A table of computed maximum atomic spin moment, density of states near the Fermi level, surface energy and work function for films with (100) faces

The table lists 10 films with (100) faces with their maximum atomic spin moment, density of states near the Fermi level, surface energy and work function. We calculated these values with PBE, using GPAW.

```
crystal	crystal structure	film	max. spin moment of an atom (μB)	DOS within 0.2 eV of the Fermi level (states/eV per atom)	surface energy (J/m²)	work function (eV)
FeCoNi(100)	I4mm	5.0 Å	2.8	1.2	2.36	4.462
Co4Ir(100)	C2/m	3.6 Å	1.9	1.6	2.30	4.572
Ni3Pd(100)	Pmmn	8.4 Å	0.8	2.0	1.63	5.056
MnFeGe4(100)	I422	11.9 Å	3.1	0.6	1.38	4.480
Ni3Pd2(100)	C2/m	3.7 Å	0.9	1.7	1.82	4.853
CaMnBi2(100)	P4/nmm	4.6 Å	3.6	0.5	0.43	3.899
CaTiBePb2(100)	P4/nmm	9.0 Å	0.0	0.4	0.61	3.451
Mn2SiGe(100)	P2_1	13.8 Å	2.8	0.6	1.49	4.298
FeNi(100)	P4/nmm	6.2 Å	2.8	1.1	2.37	4.271
NbMnGe4(100)	C2/m	4.2 Å	2.9	0.7	0.92	4.542
```

In most cases, the crystals with a higher density of states near the Fermi level also have a higher surface energy. The trend does not hold for Ni3Pd(100) and FeNi(100). Ni3Pd(100) has a density of states near the Fermi level of 2.0 states/eV per atom, which is higher than the 1.1 states/eV per atom of FeNi(100). Its surface energy of 1.63 J/m² is still lower than the 2.37 J/m² of FeNi(100). At 2.37 J/m², FeNi(100) shows the highest surface energy of the set. CaMnBi2(100) shows the lowest, with 0.43 J/m².